Computed values of mean nearest-neighbour distance, minimum direct gap, surface energy and ionisation energy for films that contain magnesium

Calculated values of mean nearest-neighbour distance, minimum direct gap, surface energy and ionisation energy are given below for 9 films that contain magnesium. All were obtained with PBEsol using VASP.

| crystal | crystal structure | film | mean nearest-neighbour distance (Å) | minimum direct gap (eV) | surface energy (J/m²) | ionisation energy (eV) |
|---|---|---|---|---|---|---|
| MgF2(001) | rutile | 7.6 Å | 1.92 | 6.019 | 1.1 | 7.75 |
| MgSiO3(100) | C2/m | 12.3 Å | 1.71 | 4.669 | 0.2 | 7.75 |
| MgHf2O5(001) | Cmcm | 10.4 Å | 1.95 | 3.833 | 1.8 | 5.43 |
| Mg4TeS3(11-20) | P3m1 | 10.4 Å | 2.44 | 2.294 | 0.4 | 5.54 |
| Mg3ZnS4(11-20) | P-6m2 | 8.4 Å | 2.38 | 2.208 | 0.5 | 5.70 |
| MgCd2Se3(100) | I-4m2 | 4.3 Å | 2.54 | 2.151 | 0.3 | 5.92 |
| Mg2Zn3Te5(100) | Imm2 | 8.8 Å | 2.63 | 2.088 | 0.3 | 5.46 |
| Mg4HgTe5(100) | I-4 | 10.2 Å | 2.75 | 1.698 | 0.5 | 5.56 |
| Mg2ZnCdS4(11-20) | R-3m | 9.2 Å | 2.44 | 0.827 | 0.8 | 5.08 |

- Of all entries, the minimum direct gap is largest for MgF2(001) (6.019 eV) and smallest for Mg2ZnCdS4(11-20) (0.827 eV).
- The mean nearest-neighbour distance is mostly smaller where the minimum direct gap is larger.
- This tendency is not followed by Mg2Zn3Te5(100) and Mg2ZnCdS4(11-20). Although Mg2Zn3Te5(100) has the larger minimum direct gap (2.088 eV against 0.827 eV), its mean nearest-neighbour distance is larger (2.63 Å against 2.44 Å).